The table lists the volume per atom and longitudinal speed of sound of 14 crystals that contain titanium, calculated with PET-OMat-S in UPET.

```
crystal              volume per atom (Å³)  longitudinal speed of sound (km/s)
TiSi4GeN8 (I-4)                    10.576                                9.78
HfTi7N8 (P2/m)                      9.903                                8.48
Ti2NbVCr2N6 (P-3m1)                 9.426                                8.24
TiNbCrN3 (P-3m1)                    9.789                                7.88
Sr2TiNbO6 (P4/mmm)                 13.022                                7.42
HfTiVN3 (P-3m1)                    10.092                                6.99
Ti8Si7Ge (Pmmm)                    14.901                                6.53
HfTiTaAl9 (Fmm2)                   16.350                                6.42
ZrTi9Ge6 (Amm2)                    16.552                                6.16
HfTiC (Cmmm)                       14.827                                6.03
Ti3NbSi2Ge2 (Pmmm)                 15.804                                5.62
TiNbMo2 (Imm2)                     16.495                                5.49
TiCo2Mo (Heusler)                  13.472                                5.29
TiRe2 (P6_3/mmc)                   16.388                                4.81
```

Where the volume per atom is larger, the longitudinal speed of sound tends to be lower. HfTiTaAl9 and TiCo2Mo go against it. Although the volume per atom of HfTiTaAl9 (16.350 Å³) is larger than that of TiCo2Mo (13.472 Å³), its longitudinal speed of sound (6.42 km/s) is higher than the 5.29 km/s of TiCo2Mo. ZrTi9Ge6 has the largest volume per atom in the table, 16.552 Å³. Ti2NbVCr2N6 has the smallest volume per atom, 9.426 Å³. Those that contain nitrogen, 5 in all, average 9.957 Å³ in volume per atom. The remaining crystals average 15.312 Å³.